**Calculated distance to the site's neighbours, substitution energy and change in volume per atom of boron-doped crystals that contain oxygen**

All values in the table were calculated with MACE-MPA-0 using MACE. They cover the distance to the site's neighbours, substitution energy and change in volume per atom of 13 boron-doped crystals that contain oxygen.

| crystal | crystal structure | defect | mean distance to neighbours (Å) | substitution energy (eV) | change in volume (%) |
|---|---|---|---|---|---|
| SiO2 | P4_12_12 | B-doped, cell of 24 atoms | 1.47 | 3.68 | −5.32 |
| HfSiO4 | F-43m | B-doped, cell of 24 atoms | 1.48 | 3.60 | −2.90 |
| BeO | P4_2/mnm | B-doped, cell of 32 atoms | 1.50 | 2.20 | −2.69 |
| Zn2SiO4 | I-42d | B-doped, cell of 28 atoms | 1.51 | 2.93 | −2.90 |
| ZrSiO4 | I4_1/a | B-doped, cell of 60 atoms | 1.53 | 3.54 | −0.64 |
| MgZn3Cd2O6 | P3m1 | B-doped, cell of 36 atoms | 1.55 | −0.80 | −3.43 |
| SiGeO4 | Cmmm | B-doped, cell of 24 atoms | 1.99 | 4.35 | 1.69 |
| LiAgOs2O6 | R32 | B-doped, cell of 40 atoms | 2.09 | 2.34 | 1.48 |
| HfGeO4 | Cmmm | B-doped, −0.8% biaxial strain in the (010) plane, cell of 24 atoms | 2.14 | 0.62 | 3.70 |
| KNb4O5F | P4/mmm | B-doped, cell of 33 atoms | 2.14 | 5.84 | 1.45 |
| LiNbO3 | R3c | B-doped, cell of 40 atoms | 2.18 | 0.48 | −2.26 |
| ZnSnO3 | R-3 | B-doped, cell of 40 atoms | 2.21 | −0.13 | 0.45 |
| La3GaO | Pm-3m | B-doped, cell of 40 atoms | 2.54 | 6.98 | 1.69 |

The largest distance to the site's neighbours belongs to B-doped La3GaO and the smallest distance to the site's neighbours to B-doped SiO2. Crystals with a larger change in volume per atom tend to have a larger distance to the site's neighbours as well. B-doped SiGeO4 has a larger change in volume per atom than B-doped LiNbO3, 1.69 % against −2.26 %, but a smaller distance to the site's neighbours, 1.99 Å against 2.18 Å. This runs against the trend. The mean distance to the site's neighbours is 1.60 Å for the 5 crystals that contain silicon and 2.04 Å for all others.

Charge state: neutral. Reservoir for exchanged atoms: the pure elements.